Listed here are 10 crystals of space group P2_1/c that contain oxygen with their formation energy and band gap, calculated with vdW-DF-C09 in SIESTA.

| crystal | formation energy (eV/atom) | band gap (eV) |
|---|---|---|
| WO2 | −1.93 | 0.00 |
| Ba2TaBiO6 | −2.72 | 0.00 |
| Ag3O4 | −0.17 | 0.00 |
| Ca2ZnWO6 | −2.89 | 3.11 |
| TiO2 | −3.39 | 2.13 |
| ZrO2 | −3.76 | 3.63 |
| HfO2 | −3.83 | 3.99 |
| Ca2TaBiO6 | −2.72 | 0.26 |
| Sr2ZnWO6 | −2.91 | 3.01 |
| Sr2TaBiO6 | −2.71 | 0.00 |

Crystals with a larger band gap mostly have a lower formation energy. The tendency does not hold for Ca2ZnWO6 and TiO2. Although the band gap of Ca2ZnWO6 is larger (3.11 eV against 2.13 eV), its formation energy is higher (−2.89 eV/atom against −3.39 eV/atom). Ag3O4 has the highest formation energy, at −0.17 eV/atom, and HfO2 the lowest, at −3.83 eV/atom.